The table lists the density of states near the Fermi level and distance to the site's neighbours of 11 point defects in crystals that contain tellurium. All values were calculated with rev-vdW-DF2 in VASP.

```json
[
  {"crystal": "MoTeS", "crystal structure": "P3m1", "defect": "8.33% Bi", "DOS within 0.4 eV of the Fermi level (states/eV per atom)": 0.24, "mean distance to neighbours (Å)": 2.87},
  {"crystal": "Sc2GeTe4", "crystal structure": "R3m", "defect": "6.25% P", "DOS within 0.4 eV of the Fermi level (states/eV per atom)": 0.26, "mean distance to neighbours (Å)": 2.47},
  {"crystal": "ZrTiTeSe3", "crystal structure": "Pm", "defect": "Al-doped, cell of 24 atoms", "DOS within 0.4 eV of the Fermi level (states/eV per atom)": 0.30, "mean distance to neighbours (Å)": 2.64},
  {"crystal": "PtTeSe", "crystal structure": "P-3m1", "defect": "12.5% Bi", "DOS within 0.4 eV of the Fermi level (states/eV per atom)": 0.34, "mean distance to neighbours (Å)": 2.75},
  {"crystal": "GaGe2SbTe5", "crystal structure": "P3m1", "defect": "Hg-doped, cell of 36 atoms", "DOS within 0.4 eV of the Fermi level (states/eV per atom)": 0.37, "mean distance to neighbours (Å)": 3.10},
  {"crystal": "PtTe", "crystal structure": "R-3m", "defect": "7.14% P, +1% biaxial strain in the (0001) plane", "DOS within 0.4 eV of the Fermi level (states/eV per atom)": 0.48, "mean distance to neighbours (Å)": 2.32},
  {"crystal": "HfTaTe2S2", "crystal structure": "P3m1", "defect": "25% Br", "DOS within 0.4 eV of the Fermi level (states/eV per atom)": 0.48, "mean distance to neighbours (Å)": 2.74},
  {"crystal": "NbWTe4", "crystal structure": "P-6m2", "defect": "6.25% I", "DOS within 0.4 eV of the Fermi level (states/eV per atom)": 0.49, "mean distance to neighbours (Å)": 2.77},
  {"crystal": "NiTe2", "crystal structure": "C2/m", "defect": "Co-doped, −0.75% biaxial strain in the (10-10) plane, cell of 24 atoms", "DOS within 0.4 eV of the Fermi level (states/eV per atom)": 0.52, "mean distance to neighbours (Å)": 2.54},
  {"crystal": "TiMoTe4", "crystal structure": "P-6m2", "defect": "6.25% Sb, +1.5% biaxial strain in the (0001) plane", "DOS within 0.4 eV of the Fermi level (states/eV per atom)": 0.56, "mean distance to neighbours (Å)": 2.77},
  {"crystal": "TaWTe2Se2", "crystal structure": "P3m1", "defect": "25% I", "DOS within 0.4 eV of the Fermi level (states/eV per atom)": 0.64, "mean distance to neighbours (Å)": 2.85}
]
```

The density of states near the Fermi level is highest for TaWTe2Se2 with 25% I and lowest for MoTeS with 8.33% Bi. The values are 0.64 states/eV per atom and 0.24 states/eV per atom. Sorting by the density of states near the Fermi level does not sort the distance to the site's neighbours in any clear way.